Band gap and formation energy of crystals that contain selenium

This page collects the calculated band gap and formation energy of 15 crystals that contain selenium, obtained with PBE in the unnamed code. The mean atomic mass follows from the formula alone and was not calculated. Some of these crystals exist only on paper, and calculations like these cannot tell whether all of them can be made.

```
crystal	structure	mean atomic mass (u)	band gap (eV)	formation energy (eV/atom)
Hg5TeSe4	I-4m2	144.6	0.000	-0.20
InAgHg2Se4	Cm	117.5	0.000	-0.31
ZnSn4Te4Se	I4mm	113.0	0.000	-0.26
TiSnPb2Se6	Pmm2	105.5	0.000	-0.51
ZnCd3Hg2Se5S	P3m1	102.6	0.000	-0.47
Zr3HfSe8	P-4m2	90.3	0.384	-1.07
GaCuTeSe	P4/mmm	85.0	0.000	-0.14
Rb5CuSe3	P-62m	80.9	0.365	-0.83
Ga4FeAgSe8	C2	76.7	0.000	-0.44
Ti2GaCuSe6	P4/mmm	70.3	0.000	-0.24
MgMnSe2	P-4m2	59.3	2.035	-0.85
Cu3SeS2	P3m1	55.6	0.000	-0.17
Mg6ZnSe7	R-3m	54.6	1.006	-1.11
Se3S5	I4/mmm	49.7	0.000	0.45
Ti3Se2O4	C2	40.6	1.392	-2.28
```

In most cases, a crystal with a higher formation energy has a smaller band gap. One exception is MgMnSe2 compared with Mg6ZnSe7: a higher formation energy (-0.85 eV/atom against -1.11 eV/atom), but a larger band gap (2.035 eV against 1.006 eV). Of the crystals, 3 contain sulfur. Their mean formation energy is -0.06 eV/atom, against -0.69 eV/atom for the others.